### Band gaps of crystals of space group P3m1 that contain carbon: calculated values

The table lists the band gaps of 11 crystals of space group P3m1 that contain carbon, which I calculated with revPBE in GPAW. All structures come from an earlier relaxation with r2SCAN. Only the mean atomic mass is not a calculated quantity here, since it follows from the formula.

```
crystal,mean atomic mass (u),band gap (eV)
SiC,20.0,2.0
Si7GeC8,22.8,1.9
HfSiC2,57.6,1.0
Si7SnC8,25.7,0.9
ZrSiC2,35.8,0.9
ZrSi7C8,24.0,0.7
Si7PbC8,31.2,0.1
Ta2Mo4CN5,69.0,0.0
Si3Ge2PbC2,57.6,0.0
Ta2W4CN5,98.3,0.0
ZrSi3Ge2C2,43.1,0.0
```

Along Si7GeC8 1.9 eV, Si7SnC8 0.9 eV, Si7PbC8 0.1 eV, one element goes down a group of the periodic table and the band gap goes down throughout. Broadly, the band gap falls as the mean atomic mass rises across the table, though not in every case. One exception is HfSiC2: its mean atomic mass is higher than that of Si7PbC8 (57.6 u against 31.2 u), yet its band gap is larger (1.0 eV against 0.1 eV).

Some of these crystals exist only on paper, and calculations like these do not tell whether all of them can be made.